Here are 14 crystals that contain tantalum. For each one the table gives the maximum zone-centre phonon frequency without LO shift and transverse speed of sound. These are calculated values, from PET-OMat-S runs in UPET 0.3.1.

| crystal | max. phonon at Γ, no LO shift (cm⁻¹) | transverse speed of sound (km/s) |
|---|---|---|
| Ta2Nb3N5 (C2) | 588 | 4.55 |
| Ta2Mo3CN4 (P3m1) | 696 | 4.05 |
| TaNbN2 (Pm) | 662 | 3.96 |
| TaVB2 (R-3m) | 675 | 3.89 |
| Ti2Ta2VN5 (I4mm) | 655 | 3.68 |
| TaMo3N2 (C2/m) | 639 | 3.14 |
| TaAl2Co (P4/mmm) | 385 | 3.04 |
| Ta2Ni3Ru3 (Pmmm) | 236 | 2.96 |
| Ta3NbC2 (P3m1) | 632 | 2.87 |
| Ta3VC2 (P3m1) | 644 | 2.85 |
| TaNb3Sb2As2 (Pmm2) | 246 | 2.80 |
| TaNi6W (P-6m2) | 261 | 2.76 |
| TaNb3Bi2As2 (Pmm2) | 242 | 2.47 |
| Ta3Mo5 (Im-3m) | 238 | 2.46 |

The highest maximum zone-centre phonon frequency without LO shift belongs to Ta2Mo3CN4, with 696 cm⁻¹. The lowest maximum zone-centre phonon frequency without LO shift belongs to Ta2Ni3Ru3, with 236 cm⁻¹. Here maximum zone-centre phonon frequency without LO shift and transverse speed of sound mostly rise together. A higher maximum zone-centre phonon frequency without LO shift usually comes with a higher transverse speed of sound. Ti2Ta2VN5 is an exception. Its maximum zone-centre phonon frequency without LO shift is higher than that of Ta2Nb3N5 (655 cm⁻¹ against 588 cm⁻¹). Yet its transverse speed of sound is lower: 3.68 km/s against 4.55 km/s. Take the averages. The 5 crystals that contain nitrogen come to 648 cm⁻¹ in maximum zone-centre phonon frequency without LO shift, and the rest to 395 cm⁻¹.